For 6 point defects in crystals that contain oxygen I calculated the distance to the site's neighbours, change in volume per atom and maximum gap near the Fermi level with PBE, running the calculations in SIESTA. The table lists the results.

```
crystal    crystal structure                      defect  mean distance to neighbours (Å)  change in volume (%)  max. gap near the Fermi level (eV)
Sr5CdO6                 Pmmm  Pb-doped, cell of 24 atoms                             2.64                  0.44                               1.561
Na3ClO                 Pm-3m                     12.5% P                             2.54                  7.84                               1.580
ScGa2InO6                 R3                    12.5% Sn                             2.19                  2.56                               2.025
NbAlPb2O6             P4/mmm                     8.33% F                             2.14                  0.66                               1.464
Pt3PO4F3                  R3                     12.5% N                             1.81                 -1.03                               0.568
WMoO6                   P4mm                     8.33% H                             1.77                 -0.88                               0.273
```

I see a tendency for crystals with a larger change in volume per atom to have a larger maximum gap near the Fermi level too, with some exceptions. Na3ClO with 12.5% P has a larger change in volume per atom than ScGa2InO6 with 12.5% Sn (7.84 % against 2.56 %), yet its maximum gap near the Fermi level is smaller (1.580 eV against 2.025 eV). In this table ScGa2InO6 with 12.5% Sn reaches the largest maximum gap near the Fermi level, 2.025 eV, while WMoO6 with 8.33% H has the smallest maximum gap near the Fermi level, 0.273 eV.